### Table of band gap, electron affinity and ionisation energy: films that contain gallium

Listed below are 14 films that contain gallium with their band gap, electron affinity and ionisation energy. All values were calculated with HSE06, using VASP. Before these calculations, each structure was relaxed using r2SCAN.

\begin{tabular}{lrrrrr}
\hline
crystal & crystal structure & film & band gap (eV) & electron affinity (eV) & ionisation energy (eV) \\
\hline
GaSb(110) & zinc blende & 13.0 Å & 1.08 & 3.78 & 4.9 \\
ScGaN2(11-20) & P3m1 & 6.7 Å & 2.99 & 2.07 & 5.1 \\
Ga2InSb3(100) & I-4m2 & 4.4 Å & 1.35 & 3.79 & 5.1 \\
Ga2InSbAs2(100) & Imm2 & 6.3 Å & 0.80 & 4.35 & 5.2 \\
GaN(110) & rock salt & 10.5 Å & 0.83 & 4.40 & 5.2 \\
GaP(0001) & R-3m & 6.4 Å & 2.65 & 2.60 & 5.2 \\
Al3Ga2Sb4P(11-20) & R3m & 8.5 Å & 1.39 & 3.86 & 5.2 \\
GaHgSbTe(11-20) & R3m & 6.6 Å & 0.91 & 4.35 & 5.3 \\
GaInAs2(100) & Pmn2\_1 & 16.5 Å & 1.37 & 3.89 & 5.3 \\
Ga2BAs3(11-20) & P3m1 & 7.7 Å & 1.43 & 3.97 & 5.4 \\
GaAs(001) & Pa-3 & 6.9 Å & 1.96 & 3.69 & 5.7 \\
Al4GaSb2As3(11-20) & R3m & 4.2 Å & 2.38 & 3.46 & 5.8 \\
GaInP2(11-20) & P3m1 & 6.0 Å & 1.79 & 4.15 & 5.9 \\
GaTlSe2(100) & I4/mcm & 8.0 Å & 1.52 & 4.85 & 6.4 \\
\hline
\end{tabular}

The electron affinity ranges from 2.07 eV for ScGaN2(11-20) to 4.85 eV for GaTlSe2(100). As a rule, though with exceptions, a crystal with a larger band gap here has a smaller electron affinity. One exception: GaInP2(11-20) has a larger band gap than GaSb(110), 1.79 eV against 1.08 eV, but a larger electron affinity, 4.15 eV against 3.78 eV.